# Calculated minimum direct gap, ionisation energy and electron affinity of films with (110) faces that contain tellurium

I ran PBE calculations in VASP for 12 films with (110) faces that contain tellurium, and the table gives the resulting minimum direct gap, ionisation energy and electron affinity. Before these calculations, the structures were relaxed with a different method, PBEsol.

| crystal | crystal structure | film | minimum direct gap (eV) | ionisation energy (eV) | electron affinity (eV) |
|---|---|---|---|---|---|
| HgTe(110) | zinc blende | 14.0 Å | 0.311 | 4.79 | 4.5 |
| CaTe(110) | – | 9 Å, Ca at the surface | 1.781 | 4.41 | 2.8 |
| ZnTe(110) | zinc blende | 12.9 Å | 1.733 | 5.10 | 3.4 |
| BaSrTe2(110) | – | 9 Å, Ba at the surface | 1.657 | 3.90 | 2.4 |
| SrTe(110) | rock salt | 14.0 Å | 1.575 | 4.15 | 2.6 |
| InCuTe2(110) | I-42d | 8.7 Å | 0.827 | 4.67 | 3.9 |
| CaMgTe2(110) | – | 9 Å, Mg at the surface | 0.925 | 5.07 | 4.1 |
| SiTe2(110) | I-42d | 15.5 Å | 1.017 | 5.40 | 4.5 |
| CdTe(110) | zinc blende | 18.4 Å | 1.175 | 5.20 | 4.0 |
| PbTe(110) | rock salt | 11.5 Å | 0.446 | 4.47 | 4.2 |
| Sb4Te3Se3(110) | P-1 | 7.0 Å | 0.709 | 4.87 | 4.2 |
| SrZnTe2(110) | – | 9 Å, Zn at the surface | 0.197 | 5.67 | 5.5 |

The largest electron affinity in the table belongs to SrZnTe2(110) (5.5 eV), and the smallest to BaSrTe2(110) (2.4 eV). Crystals with a larger minimum direct gap tend to have a smaller electron affinity, although the trend is not strict. An exception is CaTe(110): its minimum direct gap (1.781 eV) is larger than that of BaSrTe2(110) (1.657 eV), yet its electron affinity (2.8 eV) is larger than that of BaSrTe2(110) (2.4 eV).